## Table of c-axis lattice thermal conductivity at 300 K and lattice parameter c for crystals of space group P-31m that contain oxygen

Using VASP with PBEsol, c-axis lattice thermal conductivity at 300 K and lattice parameter c were calculated for 8 crystals of space group P-31m that contain oxygen. The table gives the results.

| crystal | c-axis lattice thermal conductivity at 300 K (W/(m K)) | c (Å) |
|---|---|---|
| CaAs2O6 | 6.69 | 5.0862 |
| SrBi2O6 | 3.15 | 5.3450 |
| PbAs2O6 | 2.82 | 5.4773 |
| CdP2O6 | 7.19 | 4.9149 |
| CdSb2O6 | 4.88 | 4.8163 |
| BaSb2O6 | 3.73 | 5.7502 |
| SrSb2O6 | 4.25 | 5.3785 |
| CaSb2O6 | 4.98 | 5.0251 |

Crystals with a larger lattice parameter c mostly have a lower c-axis lattice thermal conductivity at 300 K, though not in every case. Not every pair fits. CaAs2O6 has 5.0862 Å for the lattice parameter c and CdSb2O6 has 4.8163 Å, but the c-axis lattice thermal conductivity at 300 K of CaAs2O6 (6.69 W/(m K)) is higher than that of CdSb2O6 (4.88 W/(m K)). At 7.19 W/(m K), the c-axis lattice thermal conductivity at 300 K of CdP2O6 is the highest in the set, while PbAs2O6 sits at the bottom with 2.82 W/(m K).